The following table contains calculated values: the lattice thermal conductivity at 300 K, lattice parameter a and refractive index of 8 crystals of space group Pm-3m, obtained with PBEsol in VASP.

```
crystal  lattice thermal conductivity at 300 K (W/(m K))   a (Å)  long-wavelength refractive index
Na8Se3S                                             3.27  6.6940                              1.97
Na8SeS3                                             3.47  6.5595                              1.91
Li8Se3S                                             7.30  5.8747                              2.08
Li8SeS3                                             7.87  5.7280                              2.02
Mg4Se3S                                             8.85  5.3847                              2.51
SrCa3O4                                             9.87  4.8814                              1.97
MgZn3O4                                            12.06  4.2604                              2.20
Mg3ZnO4                                            22.41  4.2280                              1.93
```

The crystal ranked first by lattice thermal conductivity at 300 K is ranked last by lattice parameter a, and this reversal holds throughout the table.